Table: longitudinal speed of sound, density and elastic constant C12 for crystals of space group R3

This page gives calculated longitudinal speed of sound, density and elastic constant C12 for 10 crystals of space group R3. The calculations were done in MACE 0.3.16 at the MACE-MPA-0 level.

```
crystal      longitudinal speed of sound (km/s)  density (g/cm³)  C12 (GPa)
Zn2GePbO6                                   5.8             7.39        138
Ni3PdSi4                                    6.0             6.87        134
Ni8Si7Ge                                    6.3             6.71        139
LaAl2Ga5O12                                 6.9             5.84        159
BaSc2SnO6                                   6.2             5.27         92
Y2ScInO6                                    6.6             5.26        133
MgTiZnSnO6                                  6.1             5.16        103
Ti2AlCuO6                                   7.9             4.63        176
YTiAl2O6                                    8.0             4.57        165
MgZnSi2O6                                   8.3             4.37        142
```

MgZnSi2O6 comes out with the highest longitudinal speed of sound, at 8.3 km/s, while Zn2GePbO6 has the lowest longitudinal speed of sound, at 5.8 km/s. On the whole, the density and the longitudinal speed of sound move in opposite directions: a higher density tends to come with a lower longitudinal speed of sound.

The trend breaks for LaAl2Ga5O12 and MgTiZnSnO6. LaAl2Ga5O12 has a density of 5.84 g/cm³ and MgTiZnSnO6 one of 5.16 g/cm³, yet the longitudinal speed of sound is 6.9 km/s for LaAl2Ga5O12 and 6.1 km/s for MgTiZnSnO6, so higher for LaAl2Ga5O12. Looking at the 3 crystals that contain aluminium, their longitudinal speed of sound averages 7.6 km/s. The other crystals average 6.5 km/s. Not every crystal in this list is necessarily one that can be made, since calculations of this kind don't show that, and some exist only on paper.